The table below lists density and lattice parameter a for 13 crystals of space group I-42m that contain arsenic, calculated with r2SCAN in the unnamed code.

| crystal | density (g/cm³) | a (Å) |
|---|---|---|
| KNa2AsO4 | 3.1 | 5.7282 |
| Al4SbAsP2 | 3.3 | 5.6986 |
| ZnAl2SiAs4 | 4.2 | 5.6467 |
| Al3InAs4 | 4.3 | 5.7812 |
| Cu3AsS4 | 4.5 | 5.2584 |
| Ga4SbAsP2 | 4.9 | 5.6716 |
| ZnGa2SiAs4 | 5.0 | 5.6373 |
| In4SbAsP2 | 5.2 | 6.1162 |
| KAg2AsO4 | 5.3 | 5.9356 |
| In2SbAs | 5.6 | 6.3386 |
| Na4ZnHg3As4 | 6.4 | 6.2005 |
| Th4AsP3Te4 | 8.3 | 6.0729 |
| Th4As3PTe4 | 8.6 | 6.1077 |

The table shows a tendency for density to be higher where lattice parameter a is larger. The tendency does not hold for KNa2AsO4 and Cu3AsS4. With lattice parameter a values of 5.7282 Å and 5.2584 Å, the density of KNa2AsO4 is lower: 3.1 g/cm³ against 4.5 g/cm³. In4SbAsP2 and Th4As3PTe4 have nearly the same lattice parameter a, 6.1162 Å and 6.1077 Å, but clearly different density: 5.2 g/cm³ against 8.6 g/cm³.